Listed here are 11 crystals that contain cadmium together with their formation energy and density. The values come from PBE calculations run in CP2K. Mean atomic masses are derived from the formulas and are not outputs of the calculations.

| crystal | structure | formation energy (eV/atom) | mean atomic mass (u) | density (g/cm³) |
|---|---|---|---|---|
| Cd4TeSe2S | Amm2 | -0.569 | 95.91 | 5.17 |
| ZnAl4CdO8 | F-43m | -2.479 | 29.55 | 4.73 |
| CdPtPb | P-43m | -0.150 | 171.56 | 11.62 |
| Cd2Hg2Te3Se | Cm | -0.320 | 135.97 | 6.41 |
| CdSnAs2 | I-42d | -0.133 | 95.24 | 5.31 |
| ZnCd3HgTe4Se | C222 | -0.433 | 119.26 | 5.84 |
| Zn4CdSe5 | I-4m2 | -0.706 | 76.88 | 5.11 |
| Sc2CdSnO6 | P-6m2 | -2.112 | 41.70 | 5.02 |
| Cd4Hg3Te6Se | R3m | -0.453 | 135.43 | 6.27 |
| CdHgSeS | P222_1 | -0.429 | 106.01 | 6.16 |
| ZnCdO2 | Cmmm | -1.193 | 52.45 | 5.67 |

The highest density in the table belongs to CdPtPb, at 11.62 g/cm³, and the lowest to ZnAl4CdO8, at 4.73 g/cm³. Crystals with a higher mean atomic mass tend to have a higher density as well. Compare Cd4TeSe2S with ZnCdO2: the mean atomic mass is 95.91 u for Cd4TeSe2S and 52.45 u for ZnCdO2, so Cd4TeSe2S has the higher mean atomic mass. Its density, however, is lower, 5.17 g/cm³ against 5.67 g/cm³. Even with heavier atoms, Cd4TeSe2S ends up less dense than ZnCdO2. Each atom of Cd4TeSe2S occupies 30.80 Å³, while each atom of ZnCdO2 occupies 15.35 Å³, and density is mean atomic mass over volume per atom.